**Volume per atom and minimum direct gap of crystals of space group P-4m2**

The table below lists the volume per atom and minimum direct gap of 10 crystals of space group P-4m2, as calculated with r2SCAN+D3(BJ)-ATM in the unnamed plane-wave code. Of the quantities listed, only the mean atomic mass is independent of the calculations, since it is fixed by the formula.

| crystal | volume per atom (Å³) | mean atomic mass (u) | minimum direct gap (eV) |
|---|---|---|---|
| ZnCdO2 | 13.76 | 52 | 0.37 |
| Al3CuP2Se2 | 20.84 | 46 | 1.20 |
| ZnCdTe2 | 31.33 | 108 | 1.40 |
| Al2Ga3InN6 | 11.60 | 38 | 1.92 |
| CdZnS2 | 22.06 | 60 | 1.96 |
| Zn2SeS | 20.87 | 60 | 2.21 |
| LaNbO4 | 12.52 | 49 | 2.42 |
| Mg3CdTe4 | 33.65 | 87 | 2.51 |
| YNbO4 | 11.38 | 41 | 2.52 |
| ScNbO4 | 10.49 | 34 | 2.60 |

In general, the volume per atom increases with the mean atomic mass, although the correspondence is not strict. ZnCdO2 departs from this trend. Its mean atomic mass is higher than that of Al3CuP2Se2 (52 u against 46 u), yet its volume per atom is smaller (13.76 Å³ against 20.84 Å³). Separating out the 4 crystals that contain oxygen gives a mean volume per atom of 12.04 Å³ for this group and 23.39 Å³ for the others.